12 germanium-doped crystals that contain oxygen were calculated with PBE in CP2K 2026.2. The table gives their gap between filled and empty levels and substitution energy.

| crystal | crystal structure | defect | gap between filled and empty levels (eV) | substitution energy (eV) |
|---|---|---|---|---|
| HfSiSn2O8 | C2/m | Ge-doped, cell of 36 atoms | 2.107 | -0.183 |
| BiPO5 | Cc | Ge-doped, cell of 42 atoms | 0.177 | 1.426 |
| Al2Ga2SiO8 | C2/m | Ge-doped, cell of 26 atoms | 0.000 | 2.836 |
| AlBO3 | R-3c | Ge-doped, cell of 40 atoms | 0.853 | 5.850 |
| ZrHfSi2O8 | I-4m2 | Ge-doped, cell of 36 atoms | 4.596 | 3.899 |
| SnSiO4 | P2_1 | Ge-doped, cell of 36 atoms | 3.080 | -1.038 |
| HfSi2SnO8 | I-4m2 | Ge-doped, cell of 48 atoms | 1.995 | 1.298 |
| ScBiTeO2 | I4mm | Ge-doped, cell of 25 atoms | 0.000 | 0.002 |
| MgSiO3 | Imm2 | Ge-doped, cell of 30 atoms | 3.885 | 3.220 |
| AlInCdO4 | R3m | Ge-doped, cell of 28 atoms | 0.000 | 3.989 |
| ScInO3 | R32 | Ge-doped, cell of 40 atoms | 0.000 | 1.458 |
| GaPO4 | I-4 | Ge-doped, cell of 30 atoms | 0.000 | 5.219 |

The substitution energy is highest for Ge-doped AlBO3 at 5.850 eV and lowest for Ge-doped SnSiO4 at -1.038 eV. The gap between filled and empty levels and the substitution energy do not follow each other in any clear way here. The 3 crystals that contain tin have a mean substitution energy of 0.026 eV, the others one of 3.100 eV.

The defects are neutral. Their energies are for atoms exchanged with the pure elements.